The following 11 crystals of three elements are listed with their mean nearest-neighbour distance and formation energy, as calculated with SevenNet-l3i5 in the program SevenNet.

| crystal | structure | mean nearest-neighbour distance (Å) | formation energy (eV/atom) |
|---|---|---|---|
| LiAg2As | Heusler | 2.822 | −0.1849 |
| Ta2IrW | Heusler | 2.783 | −0.3384 |
| NiCu2Bi | Heusler | 2.716 | 0.2982 |
| Fe2TeSe | P-6m2 | 2.480 | −0.0573 |
| Mg3Al2S6 | R3 | 2.312 | −1.2484 |
| ZrNbC | P3m1 | 2.238 | −0.5777 |
| Ti2CN | P4/mmm | 2.151 | −1.3849 |
| Al3PN2 | P3m1 | 1.977 | −0.8847 |
| ScTaO4 | P2/c | 1.968 | −3.1906 |
| ScGa3O6 | R3 | 1.963 | −2.2248 |
| AlGa2N3 | Cc | 1.924 | −0.8229 |

Of the crystals in the table, NiCu2Bi has the highest formation energy at 0.2982 eV/atom, and ScTaO4 has the lowest, at −3.1906 eV/atom. As a rule, the crystals with the higher formation energy are also those whose mean nearest-neighbour distance is larger. AlGa2N3 and Ti2CN go against this tendency. The formation energy of AlGa2N3 is higher (−0.8229 eV/atom against −1.3849 eV/atom), while its mean nearest-neighbour distance is smaller: 1.924 Å against 2.151 Å.